We look at 13 films that contain tellurium in this table. The columns hold the electron affinity, mean nearest-neighbour distance, band gap and surface energy. Every value was calculated with the unnamed plane-wave code using PBE.

| crystal | crystal structure | film | electron affinity (eV) | mean nearest-neighbour distance (Å) | band gap (eV) | surface energy (J/m²) |
|---|---|---|---|---|---|---|
| Sn4PbTe4Se(100) | I4mm | 9.0 Å | 4.015 | 2.97 | 0.6 | 0.16 |
| K2SiPbTe4(010) | C2/m | 4.2 Å | 3.078 | 2.87 | 1.7 | −0.03 |
| CdTe(110) | zinc blende | 11.7 Å | 4.035 | 2.82 | 1.2 | 0.21 |
| ZrGeTe4(110) | Cmc2_1 | 11.6 Å | 4.256 | 2.75 | 0.5 | 0.50 |
| HgZnTe2(11-20) | R3m | 9.1 Å | 4.102 | 2.69 | 1.0 | 0.13 |
| MgHgTeSe(11-20) | R3m | 9.0 Å | 4.093 | 2.66 | 1.4 | 0.20 |
| ZnTe(110) | zinc blende | 8.7 Å | 3.479 | 2.62 | 1.7 | 0.23 |
| Mg2Cd2TeSe3(11-20) | P3m1 | 11.0 Å | 4.048 | 2.62 | 1.7 | 0.26 |
| Hg3TeS2(11-20) | P3m1 | 8.8 Å | 4.600 | 2.56 | 0.7 | 0.06 |
| Hg5Te2S3(11-20) | R3m | 4.4 Å | 3.974 | 2.54 | 1.3 | 0.04 |
| Mg5TeSe3S(100) | Imm2 | 4.3 Å | 3.194 | 2.49 | 2.5 | 0.35 |
| ZnHg2TeS2(100) | Imm2 | 8.6 Å | 4.413 | 2.43 | 1.1 | 0.15 |
| Be3CdTe2S2(11-20) | R3m | 9.8 Å | 3.542 | 2.25 | 1.8 | 0.21 |

- Now compare band gap and electron affinity. Crystals with a larger band gap mostly have a smaller electron affinity. This is a tendency, not a strict rule.
- Not every pair follows the trend. For MgHgTeSe(11-20) the band gap is 1.4 eV and the electron affinity is 4.093 eV. For Sn4PbTe4Se(100) they are 0.6 eV and 4.015 eV. So MgHgTeSe(11-20) has the larger band gap, but its electron affinity is larger.
- A further case is Mg2Cd2TeSe3(11-20) versus Hg5Te2S3(11-20). Mg2Cd2TeSe3(11-20) has the larger band gap, 1.7 eV compared with 1.3 eV. Even so, its electron affinity is larger. It comes to 4.048 eV, while Hg5Te2S3(11-20) has 3.974 eV.
- Split the table in two. The 3 crystals that contain magnesium have a mean band gap of 1.9 eV. The others have a mean of 1.2 eV.